Mean nearest-neighbour distance and maximum atomic spin moment of crystals that contain phosphorus

The following table gives mean nearest-neighbour distance and maximum atomic spin moment for 9 crystals that contain phosphorus, as calculated by Quantum ESPRESSO 7.5 at the PBEsol level.

```
crystal,structure,mean nearest-neighbour distance (Å),max. spin moment of an atom (μB)
Cr6Sb5P,R32,2.469,2.198
BaMn2P2,P-3m1,2.422,1.753
MgCrPCl,Pmm2,2.406,3.203
SrMn2P2,P-3m1,2.384,1.721
CrFeAsP,P3m1,2.328,2.000
VMnP2,P-3m1,2.307,1.389
MnCr2P3,P-3m1,2.288,1.285
MnFeP,P4/nmm,2.218,2.419
NaMnPO4,Pnma,1.742,4.071
```

No clear dependence of maximum atomic spin moment on mean nearest-neighbour distance is apparent in these data. For BaMn2P2 and MgCrPCl, mean nearest-neighbour distance is nearly the same, 2.422 Å and 2.406 Å. Maximum atomic spin moment, at 1.753 μB and 3.203 μB, is clearly different.